Calculated gap between filled and empty levels and maximum atomic spin moment for point defects in crystals that contain silicon

The values in the following table are gap between filled and empty levels and maximum atomic spin moment for 10 point defects in crystals that contain silicon, all computed with vdW-DF-cx in SIESTA. The crystal structures had been relaxed with r2SCAN before these calculations.

```
crystal	crystal structure	defect	gap between filled and empty levels (eV)	max. spin moment of an atom (μB)
ZnSiO3	R-3	In-doped, cell of 40 atoms	0.00	0.10
SiS2	I-42d	Bi-doped, cell of 48 atoms	0.04	0.18
La2Si2O7	P2_1/m	25% Bi	0.21	0.27
MgCu2SiSe4	Pmn2_1	Cl-doped, cell of 32 atoms	0.21	0.40
ZrSi5N8	I-4	N vacancy (next to 3 Si), cell of 27 atoms	0.22	0.42
SiO2	P4_2/mnm	Re-doped, cell of 48 atoms	0.22	0.66
Sc2Si2O7	C2/m	Pb-doped, cell of 33 atoms	0.22	0.25
SiGe3O8	Cmmm	As-doped, cell of 24 atoms	0.27	0.54
Si3GeO8	Immm	Fe-doped, cell of 36 atoms	0.44	1.54
YScSi2O7	C2	Bi-doped, cell of 33 atoms	0.46	0.33
```

Broadly, a larger maximum atomic spin moment comes with a larger gap between filled and empty levels in this table, although the pattern is not strict. Compare Re-doped SiO2 and Bi-doped YScSi2O7: maximum atomic spin moment 0.66 μB and 0.33 μB, gap between filled and empty levels 0.22 eV and 0.46 eV. Here the crystal with the larger maximum atomic spin moment has the smaller gap between filled and empty levels, against the trend. The gap between filled and empty levels is largest for Bi-doped YScSi2O7, with 0.46 eV, and smallest for In-doped ZnSiO3, with 0.00 eV.